Table of Young's modulus, longitudinal speed of sound, density and Debye temperature, crystals that contain manganese

For 6 crystals that contain manganese I calculated Young's modulus, longitudinal speed of sound, density and Debye temperature with r2SCAN. The runs were done in VASP, and the results are in the table.

| crystal | Young's modulus (GPa) | longitudinal speed of sound (km/s) | density (g/cm³) | elastic Debye temperature (K) |
|---|---|---|---|---|
| MnAl2 (fluorite) | 71.49 | 5.780 | 3.43 | 358 |
| MnF2 (P4_2/mnm) | 80.30 | 5.938 | 3.96 | 389 |
| MnS (R-3m) | 118.59 | 5.891 | 4.19 | 429 |
| MnPt (R-3m) | 155.83 | 4.231 | 13.71 | 278 |
| MnAl2 (P4/mmm) | 169.37 | 7.071 | 3.70 | 568 |
| HfMnIrGe (F-43m) | 245.38 | 4.954 | 14.19 | 350 |

The highest density in the table belongs to HfMnIrGe (14.19 g/cm³), the lowest to MnAl2 (fluorite) (3.43 g/cm³). Crystals with a higher Young's modulus tend to have a higher density as well, though not without exceptions. The tendency breaks for MnAl2 (P4/mmm) and MnS. Although the Young's modulus of MnAl2 (P4/mmm) (169.37 GPa) is higher than that of MnS (118.59 GPa), the density of MnAl2 (P4/mmm) (3.70 g/cm³) is lower than that of MnS (4.19 g/cm³).